SevenNet 0.13.0 calculations at the SevenNet-0+D3(BJ) level gave the mean nearest-neighbour distance and formation energy of 8 crystals of two elements shown in the table.

| crystal | structure | mean nearest-neighbour distance (Å) | formation energy (eV/atom) |
|---|---|---|---|
| HfS2 | CdI2 type | 2.536 | -1.6927 |
| As2Se3 | P2_1/c | 2.494 | -0.1278 |
| Ge3N4 | P6_3/m | 1.841 | -0.2116 |
| SnO2 | P3_221 | 1.972 | -1.4242 |
| Ta2O5 | Cmmm | 1.943 | -2.8703 |
| MgO | zinc blende | 1.983 | -2.7080 |
| MgO | rock salt | 2.101 | -2.8679 |
| WS2 | R3m | 2.410 | -1.0120 |

With 2.536 Å, HfS2 has the largest mean nearest-neighbour distance in the table, while Ge3N4 has the smallest, 1.841 Å. A clear trend of the formation energy with the mean nearest-neighbour distance is not found for these crystals. For SnO2 and MgO (zinc blende), the mean nearest-neighbour distance is nearly the same (1.972 Å, 1.983 Å), whereas the formation energy is -1.4242 eV/atom for SnO2 and -2.7080 eV/atom for MgO (zinc blende).